Using UPET and the PET-OMAD-S method, we computed the bulk modulus, longitudinal speed of sound, estimated Vickers hardness and Poisson's ratio for 9 crystals that contain arsenic, and the table gathers them in one place.

| crystal | bulk modulus (GPa) | longitudinal speed of sound (km/s) | estimated Vickers hardness (GPa) | Poisson's ratio |
|---|---|---|---|---|
| Al2GaIn2Sb4As (C2) | 48.75 | 3.98 | 4 | 0.29 |
| In3SbAsP (P3m1) | 51.55 | 3.88 | 3 | 0.31 |
| Ga3InAs4 (P-43m) | 59.29 | 4.37 | 5 | 0.27 |
| AlGa3InAs5 (R3m) | 61.25 | 4.56 | 5 | 0.27 |
| AlIn2AsP2 (I-4m2) | 66.34 | 4.91 | 5 | 0.30 |
| Al3Ga2InAs3P3 (P1) | 70.37 | 5.42 | 5 | 0.28 |
| Al5GaIn6As2P10 (P1) | 70.46 | 5.34 | 5 | 0.29 |
| Ga3AsPN (Imm2) | 94.13 | 5.52 | 7 | 0.28 |
| Ga2In2AsN3 (R3m) | 111.68 | 5.10 | 6 | 0.34 |

Knowing the Poisson's ratio of a crystal here tells us little about its bulk modulus.